## A table of density of states near the Fermi level and density for crystals of space group Pm that contain silicon

The density of states near the Fermi level and density of 9 crystals of space group Pm that contain silicon fill the table below. None of these numbers is measured. VASP 6.6.1 computes them all with r2SCAN.

```
crystal        DOS within 0.2 eV of the Fermi level (states/eV per atom)  density (g/cm³)
CoPd3Si2Ge2                                                        0.280              8.3
Nb3Pt3Si2GeSn                                                      0.384             10.5
TaNi3Si3Ge                                                         0.406              8.0
CoNi3Si3Ge                                                         0.273              6.7
ZrHf3Si4                                                           0.219              9.0
CoPt3Si4                                                           0.255             11.1
Ti3IrSi4                                                           0.487              6.5
ZrNbPd2Si4                                                         0.324              6.6
Zr2TiMoSi4                                                         0.495              5.7
```

Where the density of states near the Fermi level is higher, the density tends to be lower. The trend does not hold for Nb3Pt3Si2GeSn and CoNi3Si3Ge. The density of states near the Fermi level of Nb3Pt3Si2GeSn (0.384 states/eV per atom) exceeds that of CoNi3Si3Ge (0.273 states/eV per atom), while the density of Nb3Pt3Si2GeSn (10.5 g/cm³) is higher than the 6.7 g/cm³ of CoNi3Si3Ge.